For this exercise we computed the minimum optical phonon frequency and minimum direct gap of 8 crystals that contain oxygen with LDA, using VASP, and collected the results in the following table.

```
crystal    structure  min. optical phonon at Γ (cm⁻¹)  minimum direct gap (eV)
SnO2        fluorite                           324.12                      1.8
Li2HfO3         C2/m                           231.38                      4.6
CaZrO3          P3m1                           172.90                      3.6
TiO2            Pbcn                           159.14                      2.7
TaNO          P2_1/c                           135.56                      2.0
NaIO4         I4_1/a                            92.05                      1.7
SrCaZr2O6       Imm2                           -42.98                      3.7
BaHf2PbO6     P4/mmm                           -80.88                      3.7
```

The minimum optical phonon frequency ranges from -80.88 cm⁻¹ for BaHf2PbO6 up to 324.12 cm⁻¹ for SnO2. For this set of crystals, the minimum optical phonon frequency neither rises nor falls in any recognisable way with the minimum direct gap.

A negative number in this table of phonon frequencies does not describe a real vibration with a minus sign but an imaginary frequency, and its presence means the structure would not stay in this form.